### Calculation results for crystals of space group Fm-3m that contain oxygen, elastic constant C44, lattice parameter a and Debye temperature

Below are 11 crystals of space group Fm-3m that contain oxygen. For each, the elastic constant C44, lattice parameter a and Debye temperature were calculated. The calculations used SevenNet-0 in SevenNet 0.13.0.

| crystal | C44 (GPa) | a (Å) | elastic Debye temperature (K) |
|---|---|---|---|
| BaCaHf2O6 | 84.21 | 8.31 | 496.93 |
| Sr2CuAsO6 | 77.37 | 7.78 | 437.73 |
| ScPb2SbO6 | 68.58 | 8.19 | 416.87 |
| Ca6SnO8 | 61.52 | 9.61 | 541.63 |
| BaSrNb2O6 | 57.50 | 8.25 | 479.23 |
| NbVAg2O6 | 42.21 | 7.84 | 431.74 |
| Ba2NaRuO6 | 35.09 | 8.36 | 340.26 |
| Ca6SnPbO2 | 33.56 | 9.72 | 296.31 |
| Sr6SnPbO2 | 22.84 | 10.40 | 215.11 |
| In6IrSi2O8 | 20.49 | 10.21 | 244.22 |
| Ba6SnPbO2 | 17.00 | 11.08 | 170.73 |

The elastic constant C44 ranges from 17.00 GPa for Ba6SnPbO2 to 84.21 GPa for BaCaHf2O6. In most pairs of crystals, the one with the higher elastic constant C44 also has the higher Debye temperature. Check Sr2CuAsO6 and Ca6SnO8 for yourself. Sr2CuAsO6 has the higher elastic constant C44 (77.37 GPa, against 61.52 GPa for Ca6SnO8), yet its Debye temperature (437.73 K) is lower than that of Ca6SnO8 (541.63 K). Split the table in two. The 4 crystals that contain tin average 33.73 GPa in elastic constant C44. The others average 55.06 GPa.